## Table of density, density of states near the Fermi level and Fermi velocity for crystals of space group R3m

Here the calculated density, density of states near the Fermi level and Fermi velocity are shown for 8 crystals of space group R3m. The values come from r2SCAN calculations carried out in VASP. The mean atomic mass is taken from the formula of each crystal and does not come from the calculations.

| crystal | density (g/cm³) | DOS within 0.2 eV of the Fermi level (states/eV per atom) | mean Fermi velocity (×10⁵ m/s) | mean atomic mass (u) |
|---|---|---|---|---|
| VGe2Sb | 6.6 | 0.76 | 2.463 | 79 |
| TiRuCN | 7.2 | 0.58 | 2.762 | 44 |
| NbGe2Sb | 7.2 | 0.57 | 3.350 | 90 |
| MgSiSb2 | 4.0 | 0.27 | 3.467 | 74 |
| TaGe2Sb | 9.0 | 0.53 | 3.647 | 112 |
| TaSiC2 | 7.9 | 0.36 | 3.793 | 58 |
| NbGaCS | 6.2 | 0.19 | 4.075 | 52 |
| TaWCN | 14.9 | 0.29 | 7.055 | 98 |

At 7.055 ×10⁵ m/s, the Fermi velocity of TaWCN is the highest in this set, while VGe2Sb has the lowest Fermi velocity, 2.463 ×10⁵ m/s. The Fermi velocity mostly runs against the density of states near the Fermi level, so that a higher density of states near the Fermi level tends to come with a lower Fermi velocity. MgSiSb2 and TaSiC2 are one counterexample. The density of states near the Fermi level of TaSiC2 (0.36 states/eV per atom) is higher than that of MgSiSb2 (0.27 states/eV per atom), but the Fermi velocity of TaSiC2 (3.793 ×10⁵ m/s) is higher than that of MgSiSb2 (3.467 ×10⁵ m/s).

These results do not tell whether every crystal listed can actually be made. Some are known only from calculations.